### Calculation of mean nearest-neighbour distance and formation energy for crystals of space group P-6m2

The table lists the mean nearest-neighbour distance and formation energy of 14 crystals of space group P-6m2, as calculated with PBE in GPAW 26.7.0.

```
crystal    mean nearest-neighbour distance (Å)  formation energy (eV/atom)
NiCu5                                   2.5421                        0.01
TaNb6N7                                 2.2309                       -1.16
Ti2GaAs3                                2.6446                       -0.51
KZrPBr2                                 2.7632                       -1.26
Al3Cu3Ru2                               2.4663                       -0.13
HfTa5N6                                 2.2149                       -1.14
Sc2AlAs3                                2.7255                       -0.86
Co3Ru3WMo                               2.5997                       -0.03
Mn4Sb3As                                2.6711                       -0.04
VMoB4                                   1.9046                       -0.54
VAu2CS                                  2.3620                        0.64
InCu2Ag                                 2.5705                        0.18
Na2CdSnO4                               2.1267                       -1.34
Mo2AsP                                  2.4881                       -0.46
```

- In this set, the formation energy and the mean nearest-neighbour distance appear to be unrelated.
- The highest formation energy in the table is found for VAu2CS (0.64 eV/atom), the lowest for Na2CdSnO4 (-1.34 eV/atom).
- Averaged over the 3 crystals that contain copper, the formation energy is 0.02 eV/atom, while the remaining crystals average -0.61 eV/atom.